Let's look at 8 crystals that contain tungsten. We use VASP with rev-vdW-DF2 to calculate their mean nearest-neighbour distance and formation energy, and the table sums them up. We work out the mean atomic mass from the formula, so it isn't a result of the calculations.

```
crystal,mean atomic mass (u),mean nearest-neighbour distance (Å),formation energy (eV/atom)
RuWP2Br2 (P-6m2),84.44,2.52,0.17
W2Mo2Te7Se (Pm),127.65,2.69,-0.20
ZrW3Si5 (Cm),87.02,2.57,-0.21
Nb2W2Te7Se (P3m1),127.14,2.74,-0.28
ReWSe2S2 (Pm),98.69,2.45,-0.56
NbWMo2Se8 (P-6m2),91.70,2.56,-0.69
WCl6 (Im-3m),56.65,2.30,-0.97
WCl2O2 (Pmc2_1),57.35,2.00,-1.74
```

The mean nearest-neighbour distance runs from 2.00 Å for WCl2O2 up to 2.74 Å for Nb2W2Te7Se. The table shows a clear tendency. Crystals whose mean atomic mass is higher mostly have a mean nearest-neighbour distance that is larger too. Take ReWSe2S2 and ZrW3Si5. The mean atomic mass of ReWSe2S2 is higher, 98.69 u against 87.02 u, but its mean nearest-neighbour distance, 2.45 Å, is smaller than that of ZrW3Si5, 2.57 Å.